This table brings together the lattice parameter c and density of 7 crystals of space group R-3c that contain selenium. The numbers come from calculations with MACE-MPA-0 in MACE.

```
crystal,c (Å),density (g/cm³)
ZnSe3C,20.18,4.83
Lu2Se3,19.34,7.13
AlGaSe3,18.13,4.89
LuScSe3,18.10,5.59
AlInSe3,17.62,5.36
LiNbSe3,17.43,4.80
CdSeO3,16.53,5.21
```

Sorting by density leaves the lattice parameter c without a clear pattern. Among these crystals, ZnSe3C has the largest lattice parameter c, at 20.18 Å, while CdSeO3 has the smallest lattice parameter c, at 16.53 Å.